**Calculated Poisson's ratio and elastic constant C44 of crystals with the rock-salt structure**

I calculated the Poisson's ratio and elastic constant C44 of 10 crystals with the rock-salt structure with PBEsol, using SIESTA, and put the results in the table below.

```
crystal	Poisson's ratio	C44 (GPa)
CsI	0.313	3.0
CrN	0.311	63.3
CsF	0.341	7.2
GeSe	0.220	26.8
ZnTe	0.317	18.4
ScN	0.188	173.0
YN	0.197	125.9
CsBr	0.294	5.2
MgO	0.170	140.6
CsCl	0.290	6.6
```

I get the highest Poisson's ratio for CsF, 0.341, and the lowest Poisson's ratio for MgO, 0.170. In general, the elastic constant C44 goes down as the Poisson's ratio goes up. Where the Poisson's ratio is higher, the elastic constant C44 tends to be lower.

I'd point to ZnTe and CsBr as one exception. The Poisson's ratio is 0.317 for ZnTe and 0.294 for CsBr, while the elastic constant C44 is 18.4 GPa for ZnTe and 5.2 GPa for CsBr, so the elastic constant C44 of ZnTe is higher despite its higher Poisson's ratio. I get a mean Poisson's ratio of 0.309 for the 4 crystals that contain caesium and 0.234 for all others. If you follow one element down its group, CsF 0.341, CsCl 0.290, CsBr 0.294, CsI 0.313, the Poisson's ratio neither rises nor falls consistently.